### Crystals that contain oxygen: computed mean nearest-neighbour distance and density

We calculate the mean nearest-neighbour distance and density of 11 crystals that contain oxygen with MACE-MPA-0, using MACE, and collect the results in the table below.

<table>
<tr><th>crystal</th><th>structure</th><th>mean nearest-neighbour distance (Å)</th><th>density (g/cm³)</th></tr>
<tr><td>Mg5ZnO6</td><td>Amm2</td><td>2.0154</td><td>3.45</td></tr>
<tr><td>Li3ScMo2As2O14</td><td>P-1</td><td>1.8191</td><td>3.80</td></tr>
<tr><td>FeCuC2O6</td><td>R-3</td><td>1.4695</td><td>3.98</td></tr>
<tr><td>TiCrO4</td><td>Pmn2_1</td><td>1.9138</td><td>4.03</td></tr>
<tr><td>TiVO4</td><td>Pc</td><td>1.8976</td><td>4.25</td></tr>
<tr><td>GaFe2O4</td><td>Imma</td><td>2.0350</td><td>5.13</td></tr>
<tr><td>BaCaNb2O6</td><td>Fm-3m</td><td>2.2169</td><td>5.55</td></tr>
<tr><td>ZrSeO</td><td>half-Heusler</td><td>2.6158</td><td>5.61</td></tr>
<tr><td>Ti3PbO8</td><td>Cmmm</td><td>1.9869</td><td>5.70</td></tr>
<tr><td>Mn4C3O</td><td>R-3m</td><td>2.0867</td><td>6.00</td></tr>
<tr><td>Ba4Ti3SnO12</td><td>R3m</td><td>2.1073</td><td>6.07</td></tr>
</table>

Among the crystals, Ba4Ti3SnO12 reaches the highest density with 6.07 g/cm³, while Mg5ZnO6 shows the lowest density with 3.45 g/cm³. Crystals with a higher density mostly have a larger mean nearest-neighbour distance as well. A comparison of TiVO4 and Mg5ZnO6 runs against this tendency. TiVO4 has the higher density of the two (4.25 g/cm³ against 3.45 g/cm³), while its mean nearest-neighbour distance (1.8976 Å) is smaller than that of Mg5ZnO6 (2.0154 Å). Close values of the density (5.61 g/cm³ for ZrSeO, 5.70 g/cm³ for Ti3PbO8) do not bring close values of the mean nearest-neighbour distance, which are 2.6158 Å and 1.9869 Å.